Elastic constant C13, Poisson's ratio, bulk modulus and volume per atom of crystals that contain tantalum

The table lists the elastic constant C13, Poisson's ratio, bulk modulus and volume per atom of 11 crystals that contain tantalum, calculated with SevenNet-0 in SevenNet 0.13.0.

| crystal | structure | C13 (GPa) | Poisson's ratio | bulk modulus (GPa) | volume per atom (Å³) |
|---|---|---|---|---|---|
| LiTaTe2 | P6_3/mmc | 34.62 | 0.337 | 50.4 | 23.228 |
| Ta3Nb | P4/mmm | 176.84 | 0.473 | 191.7 | 18.309 |
| ZrTaC | R3m | 146.91 | 0.376 | 193.7 | 15.423 |
| TaNbC | R3m | 187.98 | 0.371 | 235.2 | 14.217 |
| Ta6CN2 | P-31m | 220.68 | 0.368 | 274.3 | 13.744 |
| Ta2NbVC2 | P3m1 | 148.60 | 0.348 | 197.6 | 13.526 |
| Ca2TaSnO6 | P4/mmm | 61.91 | 0.311 | 137.5 | 13.481 |
| TaCo6W | P4/mmm | 222.76 | 0.369 | 254.8 | 11.907 |
| TiTa3Cr2C6 | P3 | 143.98 | 0.393 | 192.7 | 11.030 |
| TaNb2VN4 | P4/mmm | 224.08 | 0.421 | 200.8 | 10.518 |
| LiTaO2 | P6_3/mmc | 76.28 | 0.345 | 162.7 | 9.758 |

- TaNb2VN4 shows the highest elastic constant C13, 224.08 GPa. At the other end, LiTaTe2 has the lowest elastic constant C13, 34.62 GPa.
- Crystals with a higher elastic constant C13 tend to have a higher bulk modulus as well.
- A departure from this pattern appears for Ta3Nb and ZrTaC. The elastic constant C13 is higher for Ta3Nb (176.84 GPa) than for ZrTaC (146.91 GPa), yet the bulk modulus is lower for Ta3Nb (191.7 GPa) than for ZrTaC (193.7 GPa).

The calculations say nothing about whether each of these crystals can be made. Several exist only on paper.